The mean nearest-neighbour distance, surface energy and density of states near the Fermi level given here for 11 films with (100) faces that contain silicon are calculated values (r2SCAN, VASP).

```json
[
  {"crystal": "Si7C(100)", "crystal structure": "C2/m", "film": "11.2 Å", "mean nearest-neighbour distance (Å)": 2.09, "surface energy (J/m²)": -0.309, "DOS within 0.2 eV of the Fermi level (states/eV per atom)": 0.327},
  {"crystal": "NaAlSi(100)", "crystal structure": "P4/nmm", "film": "10.3 Å", "mean nearest-neighbour distance (Å)": 2.71, "surface energy (J/m²)": 0.718, "DOS within 0.2 eV of the Fermi level (states/eV per atom)": 0.126},
  {"crystal": "ZrTiSi2Ge2(100)", "crystal structure": "C2", "film": "4.4 Å", "mean nearest-neighbour distance (Å)": 2.50, "surface energy (J/m²)": 1.248, "DOS within 0.2 eV of the Fermi level (states/eV per atom)": 0.378},
  {"crystal": "Si3GeC2(100)", "crystal structure": "I-4m2", "film": "8.1 Å", "mean nearest-neighbour distance (Å)": 1.95, "surface energy (J/m²)": 1.363, "DOS within 0.2 eV of the Fermi level (states/eV per atom)": 0.182},
  {"crystal": "PdPtSi(100)", "crystal structure": "I-4m2", "film": "8.1 Å", "mean nearest-neighbour distance (Å)": 2.42, "surface energy (J/m²)": 1.404, "DOS within 0.2 eV of the Fermi level (states/eV per atom)": 0.402},
  {"crystal": "TiNbSi2Ge2(100)", "crystal structure": "C2", "film": "4.3 Å", "mean nearest-neighbour distance (Å)": 2.51, "surface energy (J/m²)": 1.451, "DOS within 0.2 eV of the Fermi level (states/eV per atom)": 0.475},
  {"crystal": "NbWSi2Ge2(100)", "crystal structure": "C2/m", "film": "16.3 Å", "mean nearest-neighbour distance (Å)": 2.61, "surface energy (J/m²)": 1.731, "DOS within 0.2 eV of the Fermi level (states/eV per atom)": 0.419},
  {"crystal": "Ti2SiGe(100)", "crystal structure": "Pmn2_1", "film": "9.2 Å", "mean nearest-neighbour distance (Å)": 2.49, "surface energy (J/m²)": 1.737, "DOS within 0.2 eV of the Fermi level (states/eV per atom)": 0.487},
  {"crystal": "VWSi4(100)", "crystal structure": "Cmmm", "film": "11.2 Å", "mean nearest-neighbour distance (Å)": 2.52, "surface energy (J/m²)": 2.309, "DOS within 0.2 eV of the Fermi level (states/eV per atom)": 0.594},
  {"crystal": "W2MoSi6(100)", "crystal structure": "Fmmm", "film": "4.5 Å", "mean nearest-neighbour distance (Å)": 2.53, "surface energy (J/m²)": 2.347, "DOS within 0.2 eV of the Fermi level (states/eV per atom)": 0.496},
  {"crystal": "Ti2NiIrSi2(100)", "crystal structure": "Pmn2_1", "film": "3.7 Å", "mean nearest-neighbour distance (Å)": 2.40, "surface energy (J/m²)": 2.469, "DOS within 0.2 eV of the Fermi level (states/eV per atom)": 0.910}
]
```

Of the crystals in the table, Ti2NiIrSi2(100) has the highest density of states near the Fermi level (0.910 states/eV per atom) and NaAlSi(100) the lowest density of states near the Fermi level (0.126 states/eV per atom). With some exceptions, the crystals with a higher surface energy are also those with a higher density of states near the Fermi level. Compared with Si7C(100), NaAlSi(100) has a higher surface energy (0.718 J/m² against −0.309 J/m²) and nevertheless a lower density of states near the Fermi level (0.126 states/eV per atom against 0.327 states/eV per atom).